Each of the 12 crystals with the rock-salt structure in the table was calculated with r2SCAN in VASP, and the columns give the lattice parameter a and effective hole mass that came out.

```
crystal	a (Å)	hole mass (mₑ)
PbTe	6.5238	0.1
InF	5.4801	0.3
MgSe	5.4637	0.4
TlF	5.5597	0.5
CaS	5.7006	0.5
SrS	6.0480	0.6
BaS	6.4513	0.6
CaO	4.8060	0.9
KI	7.0948	1.1
RbBr	6.9263	1.5
KCl	6.2892	1.7
NaF	4.5821	2.4
```

Taken side by side, the effective hole mass and the lattice parameter a of these crystals scatter without a clear pattern. In the effective hole mass column the two ends are NaF and PbTe: NaF has the largest effective hole mass with 2.4 mₑ, and PbTe the smallest effective hole mass with 0.1 mₑ.